Calculated net spin moment per atom and formation energy for crystals that contain iron

Below are the net spin moment per atom and formation energy of 9 crystals that contain iron, all calculated with rev-vdW-DF2 using VASP.

\begin{tabular}{lrr}
\hline
crystal & net moment per atom (μB) & formation energy (eV/atom) \\
\hline
LaFeO3 (P4mm) & 0.000 & -2.574 \\
ScFeO3 (P4mm) & 0.000 & -2.288 \\
FePO3 (C2/m) & 0.000 & -1.511 \\
FeCl2 (C2/m) & 0.000 & -0.815 \\
NbFeS4 (P2/m) & 0.160 & -0.814 \\
CrFeBr4 (Cm) & 1.311 & -0.711 \\
FePdAsCl (Pmm2) & 0.708 & -0.052 \\
FeCo (CsCl type) & 2.240 & -0.027 \\
FeC2S2N2 (C2/m) & 0.571 & 0.142 \\
\hline
\end{tabular}

The mean net spin moment per atom is 0.000 μB for the 3 crystals that contain oxygen and 0.832 μB for all other crystals in the table. Crystals with a larger net spin moment per atom mostly have a higher formation energy as well. The tendency does not hold for CrFeBr4 and FeC2S2N2. With 1.311 μB against 0.571 μB, CrFeBr4 has the larger net spin moment per atom, but its formation energy, -0.711 eV/atom, is lower than that of FeC2S2N2, 0.142 eV/atom.